We calculate the density of states near the Fermi level, maximum atomic spin moment and degree of spin polarisation near the Fermi level of 6 crystals of space group R-3m that contain palladium with PBEsol, using SIESTA 5.4.2, and collect the results in the table below. Before these calculations, another method, PBE, relaxed the structures. You do not need a calculation for the mean atomic mass, since the formula already gives it.

| crystal | DOS within 0.2 eV of the Fermi level (states/eV per atom) | mean atomic mass (u) | max. spin moment of an atom (μB) | degree of spin polarisation (%) |
|---|---|---|---|---|
| NiPd | 1.69 | 82.56 | 0.8 | 79.47 |
| Co3Pd3Sn2 | 1.20 | 91.68 | 1.8 | 65.11 |
| Co3Pd | 1.16 | 70.80 | 1.8 | 71.48 |
| Ni2PdPt | 1.61 | 104.72 | 0.8 | 75.08 |
| MnPd | 0.71 | 80.68 | 4.0 | 55.94 |
| CoPd | 1.15 | 82.68 | 1.9 | 75.53 |

NiPd has the highest density of states near the Fermi level in the table, 1.69 states/eV per atom, and MnPd has the lowest, 0.71 states/eV per atom. In general, a larger maximum atomic spin moment goes with a lower density of states near the Fermi level in this table.